Elastic constant C44, longitudinal speed of sound and mean nearest-neighbour distance for crystals that contain magnesium

The data cover 11 crystals that contain magnesium. Their elastic constant C44, longitudinal speed of sound and mean nearest-neighbour distance were computed in SevenNet at the SevenNet-l3i5 level.

| crystal | structure | C44 (GPa) | longitudinal speed of sound (km/s) | mean nearest-neighbour distance (Å) |
|---|---|---|---|---|
| SrMg2Bi2 | P-3m1 | 13.65 | 2.925 | 3.08 |
| MgRuN2 | R3m | 14.50 | 5.834 | 1.93 |
| MgZn2Se3 | I-4m2 | 24.44 | 4.118 | 2.51 |
| MgBeGe2As4 | I-4 | 25.50 | 4.388 | 2.38 |
| Mg2Zn3O5 | R3m | 35.89 | 6.443 | 2.00 |
| Mg3Zn4O7 | R3m | 36.18 | 6.507 | 2.00 |
| MgO | P6_3mc | 43.30 | 8.087 | 2.00 |
| Mg2ZrTiO6 | P4/mmm | 45.15 | 8.373 | 2.12 |
| Mg4Ga2O7 | P6_3/mmc | 49.82 | 7.197 | 1.98 |
| Mg2ZnCdO4 | P4/mmm | 73.10 | 6.754 | 2.23 |
| Mg3ZnSi4N8 | R-3m | 80.45 | 9.359 | 1.99 |

Among these crystals, the longitudinal speed of sound is highest for Mg3ZnSi4N8 (9.359 km/s). It is lowest for SrMg2Bi2 (2.925 km/s). The elastic constant C44 and the longitudinal speed of sound tend to rise together. Where the elastic constant C44 is higher, the longitudinal speed of sound is mostly higher too. Against the trend, the longitudinal speed of sound of Mg2ZnCdO4 is lower than that of MgO, at 6.754 km/s against 8.087 km/s. This holds although the elastic constant C44 of Mg2ZnCdO4 is higher, at 73.10 GPa against 43.30 GPa. For the 6 crystals that contain oxygen, the longitudinal speed of sound averages 7.227 km/s. For all others it averages 5.325 km/s.

Not every crystal listed here is known to be synthesizable. Some exist only as calculated structures.